Young's modulus and elastic constant C44 of crystals of three elements

The table below gives the Young's modulus and elastic constant C44 for 13 crystals of three elements, all of them calculated with r2SCAN in the unnamed code.

```
crystal                    Young's modulus (GPa)  C44 (GPa)
Lu3PbS4 (Pm-3m)                              110      24.55
Sr3GaN3 (P6_3/m)                             103      38.63
ZrTiCu (P4/nmm)                              107      43.89
Al5Sb4As (I-4)                                87      44.05
Zn2SeS (P-4m2)                                85      44.99
Pb3SeS2 (P-3m1)                               79      46.05
BaPbO3 (cubic perovskite)                    180      63.43
Al3CoAg (P3m1)                               192      76.48
ScGa3O6 (R3)                                 242      83.90
Zr3MoN4 (P-6m2)                              333     101.38
YGaO3 (P6_3cm)                               208     109.71
VW2N3 (P-6m2)                                545     170.11
NbV3C4 (Pm-3m)                               539     200.02
```

Crystals with a higher Young's modulus tend to have a higher elastic constant C44 as well, although the trend is not strict. I find a departure from this tendency in Lu3PbS4 and Pb3SeS2. The Young's modulus is 110 GPa for Lu3PbS4 and 79 GPa for Pb3SeS2, so it is higher for Lu3PbS4, yet the elastic constant C44 of Lu3PbS4, 24.55 GPa, is lower than the 46.05 GPa of Pb3SeS2.